For 8 crystals of space group R3, the band gap and effective hole mass were computed at the PBEsol level with VASP 6.6.1. The results are collected in the table. No calculation is required for the mean atomic mass, which is determined by the formula. Band gaps calculated with PBEsol are usually smaller than measured ones. Calculations of this kind do not show whether all of these crystals can be made. Some of them exist only on paper.

\begin{tabular}{lrrr}
\hline
crystal & mean atomic mass (u) & band gap (eV) & hole mass (mₑ) \\
\hline
Ca3Ga3Ge2SnH3 & 49.7 & 0.354 & 0.198 \\
Si6Ge7Sn & 56.8 & 0.525 & 0.126 \\
Rh3IrSb4Se4 & 108.7 & 0.615 & 0.344 \\
TiMnNi2O6 & 31.6 & 0.746 & 1.432 \\
In3AsO6 & 51.5 & 1.812 & 2.468 \\
YGaIn2O6 & 48.4 & 2.138 & 1.820 \\
Sc3In3WO12 & 45.0 & 2.909 & 1.839 \\
Y3SbO6 & 48.4 & 2.990 & 2.236 \\
\hline
\end{tabular}

Crystals with a larger band gap tend to have a larger effective hole mass as well. An exception is formed by Sc3In3WO12 and In3AsO6: the band gap of Sc3In3WO12 (2.909 eV) is larger than that of In3AsO6 (1.812 eV), yet its effective hole mass (1.839 mₑ) is smaller than that of In3AsO6 (2.468 mₑ).

The band gap ranges from 0.354 eV for Ca3Ga3Ge2SnH3 to 2.990 eV for Y3SbO6. For the 5 crystals that contain oxygen, the band gap averages 2.119 eV, whereas the remaining crystals average 0.498 eV.